Here we look at 12 crystals with the fcc structure. For each one, the lattice parameter a, density of states near the Fermi level and Fermi velocity were computed with optB88-vdW, using CP2K, and the results are collected in the table.

| crystal | a (Å) | DOS within 0.2 eV of the Fermi level (states/eV per atom) | mean Fermi velocity (×10⁵ m/s) |
|---|---|---|---|
| Zr | 4.5195 | 1.467 | 5.07 |
| Hf | 4.4712 | 1.486 | 4.53 |
| Ta | 4.2132 | 1.225 | 5.63 |
| Ag | 4.1608 | 0.276 | 14.13 |
| Au | 4.1562 | 0.293 | 13.19 |
| Al | 4.0527 | 0.408 | 14.59 |
| W | 4.0324 | 1.318 | 4.65 |
| Mo | 4.0131 | 1.275 | 5.60 |
| Pt | 3.9819 | 1.890 | 4.08 |
| Re | 3.9132 | 0.887 | 7.14 |
| Tc | 3.8761 | 1.133 | 6.83 |
| Cu | 3.6542 | 0.303 | 11.03 |

Start by finding the ends of the range. Zr has the largest lattice parameter a in the table, 4.5195 Å, and Cu has the smallest lattice parameter a, 3.6542 Å. The lattice parameter a and the density of states near the Fermi level do not follow each other in any clear way across these crystals. A close match in lattice parameter a does not mean a close match in density of states near the Fermi level. With 4.0527 Å and 4.0324 Å, Al and W are nearly equal in lattice parameter a, yet their density of states near the Fermi level is 0.408 states/eV per atom and 1.318 states/eV per atom.